# Table of calculated formation energy, maximum atomic spin moment and mean nearest-neighbour distance: crystals of space group P-6m2

Calculations with PBE in GPAW were carried out for 12 crystals of space group P-6m2. The resulting formation energy, maximum atomic spin moment and mean nearest-neighbour distance are summarized in the table.

| crystal | formation energy (eV/atom) | max. spin moment of an atom (μB) | mean nearest-neighbour distance (Å) |
|---|---|---|---|
| Sc3Mn3Sn2 | -0.091 | 3.2 | 2.93 |
| MnZnAl9W | 0.002 | 1.6 | 2.64 |
| Mn2PI | -0.007 | 3.5 | 2.61 |
| Mn4SbAs3 | -0.143 | 3.0 | 2.55 |
| Co3Ir | 0.057 | 1.8 | 2.51 |
| Mn3Cr3Bi2 | 0.456 | 2.1 | 2.49 |
| Co5Pd | 0.060 | 1.8 | 2.48 |
| TiCo4W | -0.131 | 0.9 | 2.45 |
| MnFeNi2Ge2 | -0.187 | 2.9 | 2.43 |
| Al3Co2Cu3 | -0.148 | 0.2 | 2.39 |
| Co2Ni2SiGe | -0.291 | 0.4 | 2.35 |
| RuBC | 0.521 | 0.8 | 1.92 |

Values of the formation energy range from -0.291 eV/atom for Co2Ni2SiGe to 0.521 eV/atom for RuBC. A clear correlation between mean nearest-neighbour distance and formation energy is not found in the present data.